**Point defects in crystals that contain tungsten and their calculated density of states near the Fermi level and outward shift of the neighbours**

For 11 point defects in crystals that contain tungsten we calculated the density of states near the Fermi level and outward shift of the neighbours with PBEsol in Quantum ESPRESSO, and the table collects the results.

| crystal | crystal structure | defect | DOS within 0.4 eV of the Fermi level (states/eV per atom) | mean outward shift of neighbours (Å) |
|---|---|---|---|---|
| W2C | Pbcn | W vacancy, cell of 23 atoms | 0.444 | -0.1 |
| TaWMo2N4 | P3m1 | N vacancy (next to 1 Mo and 3 W), cell of 31 atoms | 0.613 | -0.1 |
| Al5W | P6_322 | Al vacancy (site 2 of 3), cell of 35 atoms | 0.259 | 0.0 |
| WB2 | P6_3/mmc | B vacancy (site 1 of 3), cell of 47 atoms | 0.296 | 0.0 |
| TaCoW2 | F-43m | W vacancy (next to 4 Co and 4 W), cell of 31 atoms | 0.802 | 0.0 |
| ZrWCS | P-6m2 | S vacancy (next to 6 W), cell of 31 atoms | 0.382 | 0.0 |
| AgW3 | Cu3Au type | W-on-Ag antisite, cell of 32 atoms | 0.663 | 0.0 |
| WMoN2 | P3m1 | Mo vacancy (site 1 of 2), cell of 31 atoms | 0.369 | 0.0 |
| VW2N3 | P-6m2 | W-on-V antisite, cell of 24 atoms | 0.472 | 0.0 |
| WN | WC type | W vacancy, cell of 35 atoms | 0.420 | 0.0 |
| Nb3WC4 | Pm-3m | C vacancy (next to 6 Nb), cell of 31 atoms | 0.433 | 0.1 |

In this table there is no clear connection between the density of states near the Fermi level and the outward shift of the neighbours. The density of states near the Fermi level is highest for the W vacancy in TaCoW2 (0.802 states/eV per atom) and lowest for the Al vacancy in Al5W (0.259 states/eV per atom).